Calculated values: density of states near the Fermi level and degree of spin polarisation near the Fermi level of crystals of space group P4mm that contain platinum

Below are 7 crystals of space group P4mm that contain platinum with their density of states near the Fermi level and degree of spin polarisation near the Fermi level. The values come from calculations with PW91, run in FLEUR MaX-R8.1. Before these calculations, all crystal structures had been relaxed with PBEsol. The mean atomic mass is not a calculated result. It follows from the formula.

| crystal | DOS within 0.2 eV of the Fermi level (states/eV per atom) | mean atomic mass (u) | degree of spin polarisation (%) |
|---|---|---|---|
| Fe2Pd3Pt3 | 0.98 | 127 | 40 |
| MnFeNi3Pt3 | 0.76 | 109 | 26 |
| Mn3Ni2Pt3 | 1.05 | 108 | 3 |
| MnCoNi3Pt3 | 1.18 | 109 | 48 |
| Fe2Ni3Pt3 | 0.88 | 109 | 54 |
| Fe2Co3Pt3 | 0.82 | 109 | 35 |
| MnNi3PdPt3 | 1.29 | 115 | 3 |

Sorting these crystals by density of states near the Fermi level gives no clear order in degree of spin polarisation near the Fermi level.